Results for crystals of space group P2 that contain silicon: bulk modulus, mean nearest-neighbour distance, maximum zone-centre phonon frequency without LO shift and minimum optical phonon frequency

For 16 crystals of space group P2 that contain silicon, the bulk modulus, mean nearest-neighbour distance, maximum zone-centre phonon frequency without LO shift and minimum optical phonon frequency were calculated with MACE-MPA-0 using MACE, and the results are collected in the table below.

```
crystal     bulk modulus (GPa)  mean nearest-neighbour distance (Å)  max. phonon at Γ, no LO shift (cm⁻¹)  min. optical phonon at Γ (cm⁻¹)
ZrWSi4                  196.85                                2.571                                390.33                            92.61
ZrSiGePbO8              175.23                                1.904                                691.63                            93.36
Zr2TiTaSi8              163.29                                2.582                                343.56                           101.71
HfSiGePbO8              185.80                                1.900                                711.50                           107.19
HfTiTaSi6               193.75                                2.570                                378.82                           110.59
HfTaNbSi6               211.73                                2.597                                366.97                           111.00
Zr2TiVSi8               148.84                                2.542                                364.07                           112.10
MgTa2SiO8               185.81                                1.874                                841.35                           113.09
HfTaVSi6                189.04                                2.541                                384.87                           114.40
Zr2TiMoSi8              168.24                                2.559                                351.45                           118.69
ZrMoSi4                 193.05                                2.580                                377.06                           122.76
TaNbSi4                 240.93                                2.590                                395.73                           123.40
ZrVSi4                  164.35                                2.530                                397.11                           128.69
SiSn3O8                 201.25                                1.913                                735.38                           135.94
TiTaVSi6                197.26                                2.519                                408.59                           143.35
ZrTiV4Si12              179.51                                2.496                                418.80                           152.24
```

At the top of the range for maximum zone-centre phonon frequency without LO shift is MgTa2SiO8, with 841.35 cm⁻¹. At the bottom is Zr2TiTaSi8, with 343.56 cm⁻¹. Crystals with a higher maximum zone-centre phonon frequency without LO shift tend to have a smaller mean nearest-neighbour distance, although the trend is not perfect. TaNbSi4 and Zr2TiVSi8 go against this tendency. The maximum zone-centre phonon frequency without LO shift is higher for TaNbSi4 (395.73 cm⁻¹) than for Zr2TiVSi8 (364.07 cm⁻¹), whereas the mean nearest-neighbour distance of TaNbSi4, 2.590 Å, is larger than that of Zr2TiVSi8, 2.542 Å.